### Calculated density of states near the Fermi level, volume per atom and formation energy of crystals that contain titanium

Using MS2 calculations run in VASP, the density of states near the Fermi level, volume per atom and formation energy were determined for 13 crystals that contain titanium. The results are shown below.

| crystal | DOS within 0.2 eV of the Fermi level (states/eV per atom) | volume per atom (Å³) | formation energy (eV/atom) |
|---|---|---|---|
| TiNbRu2 (P4/mmm) | 0.67 | 14.95 | -0.4991 |
| TiAl3Ni2 (P4/mmm) | 0.52 | 13.07 | -0.5802 |
| Ti2NbMoSi4 (Pmm2) | 0.46 | 14.89 | -0.3156 |
| Hf2TiC3 (P-3m1) | 0.13 | 11.57 | -0.9399 |
| Ti3Sn (Cu3Au type) | 1.26 | 17.66 | -0.3375 |
| Ti4C3N (Pm-3m) | 0.20 | 9.94 | -1.1894 |
| TiNbSiGe (Pmm2) | 0.50 | 15.75 | -0.4129 |
| TiRu2W (P4/mmm) | 0.67 | 14.31 | -0.2874 |
| TiTa3C4 (Cmmm) | 0.31 | 10.79 | -0.6985 |
| Ti2AlRu3 (P4/mmm) | 0.40 | 13.94 | -0.8082 |
| TiNbPb2O6 (Pmm2) | 0.27 | 12.93 | -2.2569 |
| TiTa3C4 (Pm-3m) | 0.29 | 10.80 | -0.7095 |
| Ti2TaMoSi4 (Pmm2) | 0.41 | 14.83 | -0.2968 |

In these crystals, a higher formation energy generally goes along with a higher density of states near the Fermi level. Comparing Ti2TaMoSi4 with TiNbRu2 shows a departure from the tendency: Ti2TaMoSi4 has the higher formation energy (-0.2968 eV/atom versus -0.4991 eV/atom) but the lower density of states near the Fermi level (0.41 states/eV per atom versus 0.67 states/eV per atom). The formation energy ranges from -2.2569 eV/atom for TiNbPb2O6 to -0.2874 eV/atom for TiRu2W. Taking the 3 crystals that contain silicon as one group, their mean formation energy comes to -0.3418 eV/atom, against -0.8307 eV/atom for all other crystals in the table. These calculations do not settle whether every crystal listed can be made, and some of them have so far existed only on paper.